I calculated the band gaps of 7 crystals of three elements with PBEsol, using VASP, and collected the results in the table below. Before these calculations, the crystal structures were relaxed with PBE. Note on the mean atomic mass: it is derived from the formula, not from the calculations.

| crystal | structure | band gap (eV) | mean atomic mass (u) |
|---|---|---|---|
| ZrHfO4 | Pban | 4.2 | 55.6 |
| La2Al8Ni | P4/mmm | 0.0 | 50.2 |
| Si3SnO8 | Cmmm | 3.0 | 27.6 |
| ZrHfO4 | I-4m2 | 4.0 | 55.6 |
| VBrO2 | P4/mmm | 0.0 | 40.7 |
| TiGeO4 | I4_1md | 1.3 | 30.7 |
| Nb2SiC | P4/mmm | 0.0 | 56.5 |

With mean atomic mass values of 55.6 u and 56.5 u, ZrHfO4 (I-4m2) and Nb2SiC are almost alike in this respect. Their band gap values, 4.0 eV and 0.0 eV, are not. Knowing the mean atomic mass of a crystal in this table tells little about its band gap.